Crystals that contain hydrogen: effective electron mass, mean nearest-neighbour distance, formation energy and minimum direct gap

Listed below are the effective electron mass, mean nearest-neighbour distance, formation energy and minimum direct gap of 14 crystals that contain hydrogen. All values were obtained from calculations with r2SCAN in VASP.

```
crystal            electron mass (mₑ)  mean nearest-neighbour distance (Å)  formation energy (eV/atom)  minimum direct gap (eV)
Ca2H3NO6 (P-62m)                  2.0                                 1.32                      −1.699                     3.74
TiTeH2O6 (R-3)                    1.3                                 1.54                      −1.515                     2.97
ScH3C3O6 (R3m)                    1.2                                 1.26                      −1.457                     4.02
Sc3GaH12 (R-3m)                   1.1                                 1.85                      −0.112                     1.81
ScGe3H3O6 (R3m)                   0.9                                 1.40                      −1.460                     2.57
NaHSeO4 (P2_1/c)                  0.6                                 1.55                      −1.171                     4.43
NaHSO4 (P2_1/c)                   0.5                                 1.45                      −1.658                     6.55
GaInH6N2F6 (Cm)                   0.5                                 1.47                      −1.689                     5.61
K3NaH4 (Pmmm)                     0.5                                 2.66                      −0.261                     3.47
Rb3NaH4 (Pmmm)                    0.5                                 2.77                      −0.215                     2.83
BaGeH2O4 (I-42d)                  0.4                                 1.47                      −1.986                     5.05
Cs2GeH6 (Fm-3m)                   0.4                                 2.00                      −0.126                     2.37
Zn2SiH2O5 (Imm2)                  0.4                                 1.46                      −1.906                     4.01
HgSnH2O4 (Pmc2_1)                 0.2                                 1.44                      −1.141                     0.66
```

- Of the crystals listed, Sc3GaH12 has the highest formation energy, at −0.112 eV/atom, and BaGeH2O4 the lowest, at −1.986 eV/atom.
- As a rule, the crystals with the higher formation energy are those with the smaller minimum direct gap.
- An exception is found in NaHSeO4 and Ca2H3NO6: NaHSeO4 has the higher formation energy of the two (−1.171 eV/atom against −1.699 eV/atom), yet its minimum direct gap is larger than that of Ca2H3NO6 (4.43 eV against 3.74 eV).